All values in the table were calculated with PBE+D3(BJ) in VASP and give the minimum direct gap and electron affinity of 6 films with (010) faces. All crystal structures were relaxed beforehand with r2SCAN.

| crystal | crystal structure | film | minimum direct gap (eV) | electron affinity (eV) |
|---|---|---|---|---|
| AlGa2Sb2As(010) | Imm2 | 8.6 Å | 0.814 | 3.9 |
| AlGaIn4As6(010) | Cm | 18.9 Å | 0.515 | 4.3 |
| NaHO(010) | P2_1/m | 10.1 Å | 2.765 | 1.5 |
| Zn2BeTeS2(010) | Imm2 | 3.9 Å | 1.927 | 2.8 |
| SiGeSnN4(010) | P2_1/m | 6.3 Å | 0.747 | 5.1 |
| Zn2SiO4(010) | Pbam | 14.0 Å | 2.045 | 3.5 |

In general, the minimum direct gap is smaller for crystals whose electron affinity is larger. Compared with AlGaIn4As6(010), SiGeSnN4(010) has the larger electron affinity (5.1 eV against 4.3 eV), yet its minimum direct gap is larger, at 0.747 eV against 0.515 eV. The electron affinity is largest for SiGeSnN4(010) (5.1 eV) and smallest for NaHO(010) (1.5 eV).